**Data brief: density of states near the Fermi level and formation energy of crystals that contain zirconium**

Below are density of states near the Fermi level and formation energy of 8 crystals that contain zirconium. None of the values is measured. They were computed in Quantum ESPRESSO 7.5 with PBEsol. The mean atomic mass is not a calculated result. It follows from the formula.

| crystal | mean atomic mass (u) | DOS within 0.2 eV of the Fermi level (states/eV per atom) | formation energy (eV/atom) |
|---|---|---|---|
| ZrHf2CN2 (I4/mmm) | 81.37 | 0.2 | -1.670 |
| Zr4MoN5 (R-3m) | 53.09 | 0.4 | -1.635 |
| Zr3CrN4 (Pm-3m) | 47.71 | 0.3 | -1.575 |
| ZrTiSi2 (Pmn2_1) | 48.82 | 0.3 | -0.925 |
| ZrTi2NbSi4 (Pmmm) | 49.03 | 0.5 | -0.549 |
| ZrTiW2Si4 (Pm) | 77.39 | 0.6 | -0.441 |
| ZrVW2Si4 (Pm) | 77.77 | 0.7 | -0.367 |
| ZrAg (P4/nmm) | 99.55 | 0.6 | -0.155 |

- At the top of the formation energy range is ZrAg, with -0.155 eV/atom. At the bottom is ZrHf2CN2, with -1.670 eV/atom.
- The density of states near the Fermi level and the formation energy tend to rise together. Crystals with a higher density of states near the Fermi level mostly have a higher formation energy.
- Not every pair fits. For Zr4MoN5, the density of states near the Fermi level is 0.4 states/eV per atom, higher than the 0.3 states/eV per atom of ZrTiSi2. Its formation energy of -1.635 eV/atom is lower than the -0.925 eV/atom of ZrTiSi2.